Calculated Debye temperature and lattice thermal conductivity at 300 K for crystals of space group P-43m that contain sulfur

This table holds the Debye temperature and lattice thermal conductivity at 300 K of 12 crystals of space group P-43m that contain sulfur, calculated with PBEsol in VASP 6.6.1.

| crystal | elastic Debye temperature (K) | lattice thermal conductivity at 300 K (W/(m K)) |
|---|---|---|
| Be4TeS3 | 537.5 | 47.76 |
| Zn4SeS3 | 332.2 | 20.84 |
| Mg3ZnS4 | 344.0 | 14.84 |
| Cd4Se3S | 188.4 | 8.01 |
| Zn4Te3S | 244.7 | 9.48 |
| Zn4TeS3 | 307.4 | 14.79 |
| Be4Te3S | 376.8 | 36.17 |
| Hg4TeS3 | 148.8 | 0.53 |
| Zn3HgS4 | 278.0 | 5.56 |
| MgZn3S4 | 340.8 | 20.50 |
| ZnHg3S4 | 193.1 | 1.49 |
| Cd4SeS3 | 209.2 | 9.21 |

As a rule in this table, a higher lattice thermal conductivity at 300 K goes together with a higher Debye temperature. An exception is Zn4SeS3: its lattice thermal conductivity at 300 K is higher than that of Mg3ZnS4 (20.84 W/(m K) against 14.84 W/(m K)), yet its Debye temperature is lower (332.2 K against 344.0 K). Averaged over the 3 crystals that contain mercury, the lattice thermal conductivity at 300 K is 2.53 W/(m K). For the rest it is 20.18 W/(m K). The lattice thermal conductivity at 300 K ranges from 0.53 W/(m K) for Hg4TeS3 to 47.76 W/(m K) for Be4TeS3.